### Calculation record: work function and surface energy of films with (001) faces

Calculations with LDA in VASP gave the work function and surface energy of 9 films with (001) faces, which the table reports.

| crystal | crystal structure | film | work function (eV) | surface energy (J/m²) |
|---|---|---|---|---|
| Pt(001) | fcc | 11.7 Å | 6.052 | 2.43 |
| AgW2(001) | Fmmm | 6.9 Å | 5.793 | 4.12 |
| ZnSb2(001) | Pa-3 | 6.6 Å | 4.916 | 0.41 |
| Co2SiGe(001) | P2_1 | 8.9 Å | 4.837 | 2.37 |
| TiSi2(001) | Cmcm | 5.3 Å | 4.720 | 2.04 |
| Al(001) | fcc | 4.0 Å | 4.482 | 1.14 |
| HfC(001) | rock salt | 9.2 Å | 4.242 | 2.14 |
| TiNi(001) | Cmcm | 13.8 Å | 4.146 | 2.07 |
| ZrHf2C3(001) | Immm | 9.8 Å | 3.780 | 4.09 |

AgW2(001) shows the highest surface energy in the table, 4.12 J/m². The lowest surface energy, 0.41 J/m², belongs to ZnSb2(001). Within this table, knowing the work function of a crystal does not indicate its surface energy. For ZnSb2(001) and Co2SiGe(001), the work function nearly coincides (4.916 eV, 4.837 eV), while the surface energy separates them (0.41 J/m², 2.37 J/m²).